### Crystals of space group R-3m that contain nitrogen: density, band gap and volume per atom

I ran PBEsol calculations in the unnamed code for 11 crystals of space group R-3m that contain nitrogen. The table gives their density, band gap and volume per atom. Unlike the other columns, the mean atomic mass is fixed by the formula.

```
crystal,mean atomic mass (u),density (g/cm³),band gap (eV),volume per atom (Å³)
Ta2N,125,15.8,0.00,13.1
TaN,97,15.5,0.00,10.5
Nb2BiN,102,10.3,0.00,16.6
SrHfN2,74,8.7,0.17,14.0
MgIn2N2,56,6.5,0.25,14.4
TaCuN2,68,9.3,0.38,12.2
GeCN2,28,3.6,0.83,13.0
Hf3N4,84,11.9,0.98,11.8
Zr3N4,47,6.5,0.99,12.0
Mg2NCl,25,2.9,2.36,13.9
AlN,20,4.1,3.96,8.3
```

For the 3 crystals that contain tantalum, I get a mean band gap of 0.13 eV. The remaining ones give 1.19 eV. Crystals with a larger band gap mostly have a lower mean atomic mass. It is a tendency, not a strict rule. Hf3N4 and MgIn2N2 go against this. Hf3N4 has the larger band gap, 0.98 eV against 0.25 eV. Yet its mean atomic mass is higher, 84 u against 56 u.